For 6 crystals that contain gallium, the elastic constant C44, elastic constant C11, elastic constant C12 and volume per atom were calculated with PBEsol using GPAW 26.7.0, and the values are given below.

```
crystal,structure,C44 (GPa),C11 (GPa),C12 (GPa),volume per atom (Å³)
Al2GaSb3,P3m1,26,99.01,34.3,28.93
MnCr3AlGa,P4mm,122,375.28,132.7,11.99
KGaIn2,F-43m,1,41.03,26.1,25.32
LiGaS2,P-3m1,24,145.19,55.4,16.27
LaGa3,Cu3Au type,41,121.20,42.3,21.22
MgGaNi2,Heusler,94,156.04,130.9,12.52
```

A tendency is seen for the volume per atom to fall as the elastic constant C12 rises: a higher elastic constant C12 mostly goes with a smaller volume per atom. This tendency is not followed by Al2GaSb3 and KGaIn2. Although Al2GaSb3 has the higher elastic constant C12 (34.3 GPa, compared with 26.1 GPa for KGaIn2), its volume per atom of 28.93 Å³ is larger than the 25.32 Å³ of KGaIn2. The largest volume per atom in the table is found for Al2GaSb3 (28.93 Å³), the smallest for MnCr3AlGa (11.99 Å³).